Calculations with PBE in FLEUR gave the band gaps of 10 crystals of three elements. The table shows the results. These calculations start from structures relaxed beforehand with PBEsol. The mean atomic mass is not a calculated result. It follows from the formula.

```
crystal            mean atomic mass (u)  band gap (eV)
Ga2FeCo (P4/mmm)                  63.56            0.0
CdCuSi (Fmmm)                     68.01            0.0
HfTiB2 (P4/mmm)                   61.99            0.0
ScHfCu2 (P4/mmm)                  87.63            0.0
TiNbC2 (P4/mmm)                   41.20            0.0
Zn2CdO3 (P31m)                    48.53            0.3
Li3SbS3 (R-3)                     34.11            2.1
AlB2N3 (I-4m2)                    15.10            3.2
Li8SnO6 (R-3)                     18.01            4.1
Mg4OF6 (P4_2/nmc)                 20.66            5.5
```

The mean atomic mass tends to fall as the band gap rises. When the band gap is larger, the mean atomic mass is mostly lower. An exception is Mg4OF6. Its band gap of 5.5 eV is larger than the 3.2 eV of AlB2N3. Its mean atomic mass of 20.66 u is higher than the 15.10 u of AlB2N3. Crystals that contain oxygen number 3. On average their band gap is 3.3 eV, against 0.8 eV for the others.